Calculated band gaps of crystals of space group P3m1

For 10 crystals of space group P3m1, the band gaps were calculated with PW91 using PySCF, and the results are collected in the following table. The crystal structures had been relaxed beforehand with PBE. Unlike the other columns, the mean atomic mass is not calculated but follows directly from the formula.

| crystal | mean atomic mass (u) | band gap (eV) |
|---|---|---|
| TaCr4CN4 | 45.7 | 0.000 |
| Cd4BiAsCl2 | 100.6 | 0.000 |
| Si6Ge9Sn | 58.8 | 0.000 |
| Cd2AsCl | 83.8 | 0.000 |
| In2AsP | 83.9 | 0.000 |
| SiGePb2C4 | 70.4 | 0.582 |
| Ga2AsP | 61.3 | 0.628 |
| AlGa5P6 | 46.8 | 1.551 |
| Al2AsP | 40.0 | 1.810 |
| Cs3BiSbBr9 | 103.5 | 2.369 |

Replacing one element by the next one down its group, as in Al2AsP 1.810 eV, Ga2AsP 0.628 eV, In2AsP 0.000 eV, lowers the band gap at each step. Here, band gap and mean atomic mass vary without any clear connection between them.